**Results for crystals that contain niobium: density and volume per atom**

The following table holds density and volume per atom of 9 crystals that contain niobium, as computed with PET-MAD-S 1.6 in UPET.

| crystal | density (g/cm³) | volume per atom (Å³) |
|---|---|---|
| Nb6AlAu (Pm-3) | 9.2 | 17.674 |
| HfNbVN3 (Imm2) | 9.6 | 10.497 |
| Ta2NbCrN4 (P3m1) | 9.6 | 12.177 |
| Nb2NiWMo4 (P4/mmm) | 10.8 | 15.667 |
| HfNb2N3 (P-3m1) | 10.1 | 11.144 |
| Ta2Nb3As5 (C2/m) | 8.9 | 18.844 |
| HfNb (Cm) | 11.2 | 20.203 |
| Ba2NbBiO6 (P4/mmm) | 7.1 | 15.694 |
| NbS2 (I4_1/amd) | 4.6 | 18.934 |

- Among these crystals, HfNb shows the largest volume per atom (20.203 Å³), while HfNbVN3 shows the smallest (10.497 Å³).
- We find no clear link between the volume per atom and the density for these crystals.
- A crystal's density equals its mean atomic mass divided by its volume per atom. Taking the mass in u and the volume in Å³, a factor of 1.6605 yields the density in g/cm³.